Listed here are Debye temperature, elastic constant C44, maximum zone-centre phonon frequency without LO shift and elastic constant C33 for 18 crystals that contain antimony. The values were obtained from calculations with LDA in GPAW.

```
crystal     structure  elastic Debye temperature (K)  C44 (GPa)  max. phonon at Γ, no LO shift (cm⁻¹)  C33 (GPa)
GaB2SbAs2       I-4m2                         459.56       88.7                                 628.4        195
GaB2SbAs2        P3m1                         453.81       64.9                                 644.1        244
Ga4SbAs2P       P-42m                         330.80       53.7                                 339.7        114
Al4SbAs2P       P-42m                         378.98       50.6                                 394.3        109
Al3SbAs2        I-4m2                         345.61       46.8                                 371.7        100
Al2GaSbAs2      I-4m2                         329.03       46.8                                 371.1        103
Al3Sb2As        I-4m2                         312.34       41.8                                 351.1         88
GaIn2SbAs2      I-4m2                         242.53       35.6                                 239.1         84
Ga3InSb4        P-4m2                         236.91       35.4                                 222.4         79
In4SbAs2P       P-42m                         238.31       35.2                                 294.1         82
InAlSb2         P-4m2                         238.21       34.1                                 314.0         74
AlGaIn2Sb4      P-42m                         232.01       34.0                                 304.7         75
In3SbAs2        I-4m2                         226.94       33.9                                 210.9         78
Al3SbAs2         P3m1                         345.34       32.0                                 373.6        134
Al2SbAs           R3m                         327.74       30.5                                 359.5        127
AlGaSbAs         P3m1                         307.54       28.2                                 330.8        137
AlIn2SbAs2       P3m1                         249.27       25.2                                 311.9        113
CaZnSbF        P4/nmm                         189.66        2.4                                 284.9         83
```

Crystals with a higher maximum zone-centre phonon frequency without LO shift mostly have a higher Debye temperature as well. One exception is given by AlGaIn2Sb4 and GaIn2SbAs2, with values of maximum zone-centre phonon frequency without LO shift of 304.7 cm⁻¹ and 239.1 cm⁻¹ and values of Debye temperature of 232.01 K and 242.53 K. Here the crystal with the higher maximum zone-centre phonon frequency without LO shift, AlGaIn2Sb4, has the lower Debye temperature. At the top of the range in maximum zone-centre phonon frequency without LO shift stands GaB2SbAs2 (P3m1) with 644.1 cm⁻¹. At the bottom stands In3SbAs2 with 210.9 cm⁻¹.